# Crystals of four elements and their calculated band gap and formation energy

The table below lists the band gap and formation energy of 10 crystals of four elements, as calculated with r2SCAN in GPAW.

```
crystal,structure,band gap (eV),formation energy (eV/atom)
La2YTaO7,Cmmm,3.78,-3.579
TiWSi2O8,Imm2,0.00,-2.614
Sr2CaAsBr3,P4/mmm,1.82,-2.157
CsTl3Sn2Cl12,P-4m2,3.01,-1.380
Hf2NiPtGe2,P-4m2,0.36,-0.918
Pb8Te4Se3S,I4/mmm,0.33,-0.541
CoNi2PtSi4,Pm,0.00,-0.518
CoNiRu2Si8,Cm,0.00,-0.389
Mg2Co3Ni3C2,P-4m2,0.00,-0.015
Nb2Cd3Sb3P,R3m,0.00,0.093
```

On the whole, crystals with a higher formation energy have a smaller band gap. One exception is Hf2NiPtGe2. Its formation energy of −0.918 eV/atom exceeds the −2.614 eV/atom of TiWSi2O8, while its band gap, at 0.36 eV, is larger than that of TiWSi2O8, at 0.00 eV.

Calculations such as these cannot tell us whether every crystal listed can actually be made, and some are known only on paper.